The table lists 19 crystals that contain silicon. For each crystal it gives the Young's modulus, density and bulk modulus. All values were calculated with MACE-MPA-0+D3(BJ) in MACE.

| crystal | Young's modulus (GPa) | density (g/cm³) | bulk modulus (GPa) |
|---|---|---|---|
| ZrSi3O8 (P2/m) | 405.4 | 4.63 | 271.0 |
| SiO2 (P3_221) | 92.7 | 2.63 | 37.8 |
| Al2InSi3C3N3 (P31m) | 286.3 | 4.16 | 191.9 |
| SiGe2SnO8 (Pm) | 328.8 | 5.92 | 223.4 |
| Mg6SiGeSn (Imm2) | 77.8 | 3.06 | 56.5 |
| SiSn3C4 (P-43m) | 175.3 | 6.19 | 172.1 |
| MgSiO3 (R32) | 313.3 | 3.82 | 215.0 |
| SnSiO4 (P-3m1) | 33.1 | 2.64 | 92.3 |
| AlIn2Si3C3N3 (P31m) | 245.6 | 4.94 | 180.4 |
| SiGeS4 (Pbcm) | 19.9 | 2.58 | 20.7 |
| Mg6SiGe2 (Immm) | 91.3 | 2.85 | 58.5 |
| Li2CdSiO4 (C222_1) | 86.5 | 3.83 | 80.0 |
| Mg2TiSiO6 (Cm) | 168.2 | 3.70 | 164.8 |
| ZrSiN2O (Cc) | 101.9 | 3.53 | 119.1 |
| ZnAg2SiSO3 (Pc) | 48.0 | 5.58 | 78.1 |
| Hf4Si3GeO16 (P-43m) | 53.5 | 3.28 | 104.7 |
| Ba2SrSi6N2O12 (P3) | 108.0 | 3.99 | 76.6 |
| Zr5HfSi2O16 (I-4m2) | 228.8 | 6.07 | 242.3 |
| TiSiO4 (F-43m) | 72.1 | 1.87 | 106.4 |

SiSn3C4 has the highest density in the table, at 6.19 g/cm³. TiSiO4 has the lowest, at 1.87 g/cm³. The bulk modulus mostly grows with the density. A few crystals may break this pattern. Compare ZnAg2SiSO3 with MgSiO3. The density is higher for ZnAg2SiSO3, at 5.58 g/cm³ against 3.82 g/cm³. The bulk modulus of ZnAg2SiSO3, 78.1 GPa, is nevertheless lower than that of MgSiO3, 215.0 GPa. The density hardly differs between MgSiO3 and Li2CdSiO4. It is 3.82 g/cm³ and 3.83 g/cm³. The bulk modulus is clearly different, at 215.0 GPa and 80.0 GPa. Consider the 3 crystals that contain carbon. On average their density is 5.10 g/cm³. The other crystals average 3.75 g/cm³.